### The formation energy, mean nearest-neighbour distance and band gap of crystals that contain indium

Using Quantum ESPRESSO 7.5 and PBEsol, we calculated the formation energy, mean nearest-neighbour distance and band gap for 15 crystals that contain indium, and the table shows the results.

| crystal | structure | formation energy (eV/atom) | mean nearest-neighbour distance (Å) | band gap (eV) |
|---|---|---|---|---|
| Y2GaInO6 | R3 | −2.6433 | 2.076 | 2.820 |
| Na2ScInF6 | Fm-3m | −2.8150 | 2.283 | 2.433 |
| CsInS2 | R-3m | −0.9158 | 2.845 | 1.934 |
| Ga3InP4 | R3m | −0.3304 | 2.371 | 1.011 |
| Y2ScInN4 | R-3m | −1.4084 | 2.338 | 0.761 |
| InCdPS | R3m | −0.4112 | 2.519 | 0.647 |
| GaIn3Cu4O8 | C2/m | −1.2147 | 1.899 | 0.415 |
| AlIn5N6 | P31m | −0.2565 | 2.044 | 0.275 |
| AlGa2In2BAs6 | Cm | −0.1443 | 2.359 | 0.267 |
| Sc2GaInS6 | P-6m2 | −1.1280 | 2.482 | 0.168 |
| GaInSb2 | R3m | −0.0802 | 2.694 | 0.000 |
| InTlBi2 | P4/mmm | 0.0240 | 3.314 | 0.000 |
| GaIn2As3 | P3m1 | −0.2102 | 2.542 | 0.000 |
| In5As4P | I-4m2 | −0.1947 | 2.612 | 0.000 |
| In2Ag2Au3Sn3 | Pm | −0.0568 | 2.837 | 0.000 |

A higher formation energy mostly comes with a smaller band gap. Ga3InP4 and GaIn3Cu4O8 go against this trend. Ga3InP4 has the higher formation energy (−0.3304 eV/atom against −1.2147 eV/atom), yet its band gap is larger, at 1.011 eV against 0.415 eV. The comparison of CsInS2 with Y2ScInN4 also goes against the trend. The formation energy of CsInS2 is higher (−0.9158 eV/atom versus −1.4084 eV/atom), while its band gap (1.934 eV) is larger than that of Y2ScInN4 (0.761 eV).